Maximum atomic spin moment and gap between filled and empty levels of iron-doped crystals

We calculated the maximum atomic spin moment and gap between filled and empty levels of 7 iron-doped crystals. The method was PBEsol. The program was SIESTA. The results are collected in the table below.

| crystal | crystal structure | defect | max. spin moment of an atom (μB) | gap between filled and empty levels (eV) |
|---|---|---|---|---|
| Sr2NiMoO6 | I4/m | Fe-doped, cell of 40 atoms | 3.703 | 0.00 |
| AlBN2 | P3m1 | Fe-doped, −1.6% biaxial strain in the (0001) plane, cell of 36 atoms | 3.410 | 0.61 |
| Ba2SrSn3O9 | P4/mmm | Fe-doped, cell of 30 atoms | 3.230 | 0.00 |
| Cs2PtH6 | Fm-3m | Fe-doped, cell of 36 atoms | 2.083 | 0.00 |
| Sr4PtO6 | R-3c | Fe-doped, cell of 44 atoms | 1.787 | 0.10 |
| Sr2TiO4 | I4/mmm | Fe-doped, cell of 35 atoms | 1.714 | 0.08 |
| MoS2 | – | Fe-doped, sheet, cell of 36 atoms | 1.187 | 0.00 |

We looked for a connection between the gap between filled and empty levels and the maximum atomic spin moment. In this table, none is clearly visible. The maximum atomic spin moment is largest for Fe-doped Sr2NiMoO6. Its value is 3.703 μB. The maximum atomic spin moment is smallest for Fe-doped MoS2. Its value is 1.187 μB.